We report here the density of states near the Fermi level and distance to the site's neighbours of 17 point defects in crystals that contain nitrogen. Each value comes from a PBEsol calculation run in VASP 6.6.1.

```json
[
  {"crystal": "HfMoN2", "crystal structure": "P-6m2", "defect": "O-doped, cell of 36 atoms", "DOS within 0.4 eV of the Fermi level (states/eV per atom)": 0.32, "mean distance to neighbours (Å)": 2.25},
  {"crystal": "NbCrN", "crystal structure": "P4/nmm", "defect": "12.5% Bi", "DOS within 0.4 eV of the Fermi level (states/eV per atom)": 0.45, "mean distance to neighbours (Å)": 2.41},
  {"crystal": "Hf6CN5", "crystal structure": "P2/m", "defect": "16.7% Sb", "DOS within 0.4 eV of the Fermi level (states/eV per atom)": 0.27, "mean distance to neighbours (Å)": 2.40},
  {"crystal": "Zr4HfN5", "crystal structure": "I4/mmm", "defect": "12.5% Ti", "DOS within 0.4 eV of the Fermi level (states/eV per atom)": 0.34, "mean distance to neighbours (Å)": 2.24},
  {"crystal": "Mo2AlN", "crystal structure": "P6_3/mmc", "defect": "12.5% P", "DOS within 0.4 eV of the Fermi level (states/eV per atom)": 0.79, "mean distance to neighbours (Å)": 2.30},
  {"crystal": "Hf3TiN4", "crystal structure": "Pm-3m", "defect": "Zr-doped, cell of 32 atoms", "DOS within 0.4 eV of the Fermi level (states/eV per atom)": 0.33, "mean distance to neighbours (Å)": 2.28},
  {"crystal": "ZrHfN2", "crystal structure": "Pmma", "defect": "12.5% W", "DOS within 0.4 eV of the Fermi level (states/eV per atom)": 0.28, "mean distance to neighbours (Å)": 2.21},
  {"crystal": "Hf2TiCN2", "crystal structure": "P-3m1", "defect": "Sn-doped, cell of 24 atoms", "DOS within 0.4 eV of the Fermi level (states/eV per atom)": 0.33, "mean distance to neighbours (Å)": 2.27},
  {"crystal": "HfTi3N4", "crystal structure": "R-3m", "defect": "O-doped, cell of 32 atoms", "DOS within 0.4 eV of the Fermi level (states/eV per atom)": 0.38, "mean distance to neighbours (Å)": 2.24},
  {"crystal": "HfTiN2", "crystal structure": "P4/mmm", "defect": "12.5% Zr", "DOS within 0.4 eV of the Fermi level (states/eV per atom)": 0.37, "mean distance to neighbours (Å)": 2.25},
  {"crystal": "VMo3N4", "crystal structure": "P-3m1", "defect": "25% F, −1% biaxial strain in the (0001) plane", "DOS within 0.4 eV of the Fermi level (states/eV per atom)": 0.50, "mean distance to neighbours (Å)": 2.50},
  {"crystal": "Hf5CN4", "crystal structure": "R-3m", "defect": "8.33% O", "DOS within 0.4 eV of the Fermi level (states/eV per atom)": 0.27, "mean distance to neighbours (Å)": 2.34},
  {"crystal": "NbMoN2", "crystal structure": "P-3m1", "defect": "In-doped, cell of 32 atoms", "DOS within 0.4 eV of the Fermi level (states/eV per atom)": 0.38, "mean distance to neighbours (Å)": 2.32},
  {"crystal": "Ti3NbN4", "crystal structure": "Cmmm", "defect": "12.5% C", "DOS within 0.4 eV of the Fermi level (states/eV per atom)": 0.39, "mean distance to neighbours (Å)": 2.11},
  {"crystal": "MoN", "crystal structure": "P6_3mc", "defect": "S-doped, cell of 32 atoms", "DOS within 0.4 eV of the Fermi level (states/eV per atom)": 0.43, "mean distance to neighbours (Å)": 2.35},
  {"crystal": "NbN", "crystal structure": "WC type", "defect": "25% Sn, +0.75% biaxial strain in the (0001) plane", "DOS within 0.4 eV of the Fermi level (states/eV per atom)": 0.28, "mean distance to neighbours (Å)": 2.33},
  {"crystal": "Ti4CN3", "crystal structure": "Pm-3m", "defect": "O-doped, cell of 32 atoms", "DOS within 0.4 eV of the Fermi level (states/eV per atom)": 0.39, "mean distance to neighbours (Å)": 2.19}
]
```

Among these crystals, VMo3N4 with 25% F has the largest distance to the site's neighbours (2.50 Å), while Ti3NbN4 with 12.5% C has the smallest (2.11 Å). No clear connection between the distance to the site's neighbours and the density of states near the Fermi level can be seen in these data. Crystals that contain titanium, of which there are 6, show a mean distance to the site's neighbours of 2.22 Å, while the other crystals average 2.33 Å.